**Calculated band gap and layer spacing of sheets that contain tellurium**

Below are the band gap and layer spacing of 9 sheets that contain tellurium. All values come from calculations with PBE+D3 in CP2K.

```
crystal                              form  band gap (eV)  layer spacing (Å)
BiSbTe2Se            parallel, Te over Te           0.59             11.077
Bi3SbTe6                         2 layers           0.45             10.299
BiSbTe3                          2 layers           0.40             10.248
Bi2Te3                           3 layers           0.45             10.233
Sb2Te3                           3 layers           0.21             10.048
Sb4Te3Se2S                       2 layers           0.39              9.887
In2TeSe                          2 layers           0.68              8.660
GaInTeSe                         2 layers           0.23              8.474
GaTe        turned 180°, Te over a hollow           0.75              8.076
```

- In this table, the band gap and the layer spacing show no clear relation.
- Of all entries, BiSbTe2Se shows the largest layer spacing and GaTe the smallest, with 11.077 Å and 8.076 Å respectively.
- Averaged over the 5 crystals that contain antimony, the layer spacing comes to 10.312 Å. For the others the mean is 8.861 Å.